Results for films that contain aluminium: mean nearest-neighbour distance and minimum direct gap

Calculations with PBEsol in VASP 6.6.1 gave the mean nearest-neighbour distance and minimum direct gap of the 11 films that contain aluminium listed here.

| crystal | crystal structure | film | mean nearest-neighbour distance (Å) | minimum direct gap (eV) |
|---|---|---|---|---|
| AlIn5As6(010) | Cm | 6.4 Å | 2.57 | 0.73 |
| Al5InAs3P3(010) | Cm | 6.0 Å | 2.39 | 0.37 |
| Al4Sb3As(010) | Cm | 4.3 Å | 2.52 | 1.61 |
| Al2AsP(11-20) | R3m | 15.8 Å | 2.38 | 1.44 |
| AlB3As2P2(010) | Cm | 6.8 Å | 2.02 | 0.68 |
| AlGa2SbAs2(100) | Imm2 | 4.1 Å | 2.44 | 0.98 |
| AlGaO3(11-20) | R3m | 10.8 Å | 1.85 | 2.36 |
| AlIn3P4(11-20) | P3m1 | 6.1 Å | 2.45 | 1.20 |
| AlGa2InO6(100) | – | 12 Å, In at the surface | 1.87 | 2.37 |
| AlCuTe2(11-20) | R-3m | 4.0 Å | 2.46 | 1.85 |
| AlInAsP(010) | Pm | 14.3 Å | 2.43 | 1.23 |

At 2.37 eV, AlGa2InO6(100) showed the largest minimum direct gap of the table. Al5InAs3P3(010) showed the smallest minimum direct gap, at 0.37 eV. No clear relation between minimum direct gap and mean nearest-neighbour distance was seen in this table. Of the entries, 7 contain arsenic. Their mean minimum direct gap was 1.01 eV, compared with 1.95 eV for the others.